Effective hole mass, maximum zone-centre phonon frequency without LO shift and band gap of crystals that contain oxygen

For 7 crystals that contain oxygen we calculated the effective hole mass, maximum zone-centre phonon frequency without LO shift and band gap with r2SCAN, using the unnamed code. The results are collected in the table below.

\begin{tabular}{lrrr}
\hline
crystal & hole mass (mₑ) & max. phonon at Γ, no LO shift (cm⁻¹) & band gap (eV) \\
\hline
HfTi3O8 (P-42m) & 1.58 & 794.9 & 2.87 \\
TiC2O6 (C222) & 1.98 & 1247.3 & 3.08 \\
Lu3NbO7 (Pnma) & 1.86 & 916.1 & 3.24 \\
BaSrO4 (Cmmm) & 2.64 & 927.8 & 3.07 \\
BaSn2PbO6 (Amm2) & 1.43 & 701.5 & 1.80 \\
MgAlInO4 (R3m) & 2.55 & 724.0 & 3.31 \\
CsLaZr2O6 (Amm2) & 1.41 & 722.2 & 3.53 \\
\hline
\end{tabular}

The effective hole mass gives no useful indication of the band gap for the crystals listed here. Although their effective hole masses are nearly equal, at 1.43 mₑ for BaSn2PbO6 and 1.41 mₑ for CsLaZr2O6, the two crystals differ markedly in band gap: 1.80 eV against 3.53 eV. At 3.53 eV, the band gap of CsLaZr2O6 is the largest in the set. The smallest value, 1.80 eV, belongs to BaSn2PbO6.